### Crystals of space group P3m1 that contain sulfur, computed formation energy, density, maximum atomic spin moment and lattice parameter a

Calculations with PBE+D3(BJ) in VASP gave formation energy, density, maximum atomic spin moment and lattice parameter a for 6 crystals of space group P3m1 that contain sulfur. The results are listed below. Some of these crystals exist only on paper. Calculations of this kind cannot tell which ones can be made.

| crystal | formation energy (eV/atom) | density (g/cm³) | max. spin moment of an atom (μB) | a (Å) |
|---|---|---|---|---|
| ZrVSeS3 | -1.19 | 4.4 | 1.115 | 3.474 |
| ZrV2Se5S | -0.91 | 5.7 | 1.083 | 3.470 |
| Nb2VWS8 | -1.05 | 5.2 | 0.833 | 3.224 |
| TiVSe2S2 | -0.97 | 4.7 | 0.809 | 3.294 |
| VW3Se4S4 | -0.77 | 7.9 | 0.741 | 3.215 |
| VMo2Se3S3 | -0.84 | 5.9 | 0.683 | 3.219 |

ZrVSeS3 has the largest lattice parameter a in the table, 3.474 Å. The smallest lattice parameter a belongs to VW3Se4S4, with 3.215 Å. A larger maximum atomic spin moment mostly goes with a larger lattice parameter a. Nb2VWS8 does not follow this. Its maximum atomic spin moment is larger than that of TiVSe2S2, 0.833 μB against 0.809 μB. Yet its lattice parameter a is smaller: 3.224 Å against 3.294 Å.